Computed formation energy, density and volume per atom of crystals of four elements

The following 8 crystals of four elements were calculated with PBEsol in GPAW 26.7.0, and the table reports their formation energy, density and volume per atom. Of the quantities listed, the mean atomic mass is the one determined by the formula and not by the calculations.

| crystal | formation energy (eV/atom) | mean atomic mass (u) | density (g/cm³) | volume per atom (Å³) |
|---|---|---|---|---|
| ZnGeSbP (I2_12_12_1) | -0.0369 | 73 | 5.1 | 23.60 |
| Na4MnSN2 (P4/mmm) | -0.3123 | 26 | 2.8 | 15.15 |
| Ta2Nb2Si3Ge (Pm) | -0.3566 | 88 | 9.2 | 15.90 |
| CaMn4ZnSe8 (F-43m) | -0.5078 | 68 | 5.1 | 22.43 |
| TaNbAsP (Cm) | -0.8699 | 95 | 9.7 | 16.32 |
| YSc5InN7 (Cm) | -1.6901 | 38 | 5.3 | 11.78 |
| Ti2SnPb3O9 (Cm) | -2.0593 | 65 | 8.5 | 12.83 |
| ZrNbPb2O6 (P4/mmm) | -2.2649 | 69 | 8.5 | 13.63 |

In general, the density rises with the mean atomic mass, though not in every case. A case that does not fit is the comparison of ZnGeSbP (mean atomic mass 73 u, density 5.1 g/cm³) with Ti2SnPb3O9 (mean atomic mass 65 u, density 8.5 g/cm³), where the higher mean atomic mass is accompanied by a lower density. Although the atoms of ZnGeSbP are heavier, ZnGeSbP is the less dense of the two because they take up more room, with a volume per atom of 23.60 Å³ against 12.83 Å³ for Ti2SnPb3O9. Density is the mean atomic mass divided by the volume per atom, so the larger volume accounts for the difference. Averaged over the 3 crystals that contain niobium, the density is 9.1 g/cm³. The remaining crystals average 5.4 g/cm³.